# Band gaps across crystals that contain indium

The table below lists the band gaps of 11 crystals that contain indium, calculated with G0W0@PBE in VASP. Structural relaxation was done separately, with PBEsol, prior to the calculations reported here. The mean atomic mass in the table is not a calculated result but follows directly from the chemical formula.

| crystal | structure | mean atomic mass (u) | band gap (eV) |
|---|---|---|---|
| InCd2AgSe4 | I-42m | 95.4 | 0.83 |
| AlInSbAs | R3m | 84.6 | 0.66 |
| Al2InSbAs2 | I-4m2 | 73.4 | 1.38 |
| AlIn3P4 | Cm | 61.9 | 1.81 |
| ScInN2 | Pmm2 | 46.9 | 2.25 |
| Ga3InO6 | Cm | 42.0 | 3.57 |
| YAl2InN4 | P2/m | 39.2 | 2.11 |
| AlInO3 | Cm | 38.0 | 3.59 |
| Sc2AlInN4 | Pmm2 | 36.0 | 2.44 |
| InBO3 | R-3c | 34.7 | 4.89 |
| Al2InB3N6 | P31m | 23.8 | 4.40 |

Of the crystals in the table, InBO3 has the largest band gap, at 4.89 eV, and AlInSbAs has the smallest, at 0.66 eV. As a rule, though with exceptions, a crystal whose band gap is larger has a lower mean atomic mass. Among the crystals that break the pattern are InCd2AgSe4 and AlInSbAs, where a larger band gap for InCd2AgSe4 (0.83 eV against 0.66 eV) goes with a higher mean atomic mass (95.4 u against 84.6 u).